## Calculated density and lattice parameter a of crystals of the CsCl type

For 13 crystals of the CsCl type, the density and lattice parameter a were calculated with HSE06, using VASP 6.6.1. The results are given in the following table.

```
crystal  density (g/cm³)  a (Å)
CsAu                 6.5  4.394
RbAu                 6.2  4.222
SnTe                 7.1  3.869
CuI                  6.2  3.717
PbS                  8.5  3.605
AgCl                 5.9  3.426
HfGe                11.1  3.349
TiSe                 6.5  3.184
SnO                  7.5  3.095
BAs                  6.0  2.876
HfN                 14.8  2.782
MnO                  5.7  2.747
ZnO                  7.3  2.651
```

Ordering the crystals by lattice parameter a did not bring their density into any evident pattern. For HfN and MnO, the lattice parameter a nearly coincided (2.782 Å against 2.747 Å), but the density did not (14.8 g/cm³ against 5.7 g/cm³). Among these crystals, ZnO had the smallest lattice parameter a (2.651 Å) and CsAu the largest (4.394 Å). The 3 crystals that contain oxygen had a mean lattice parameter a of 2.831 Å, against 3.542 Å for the others.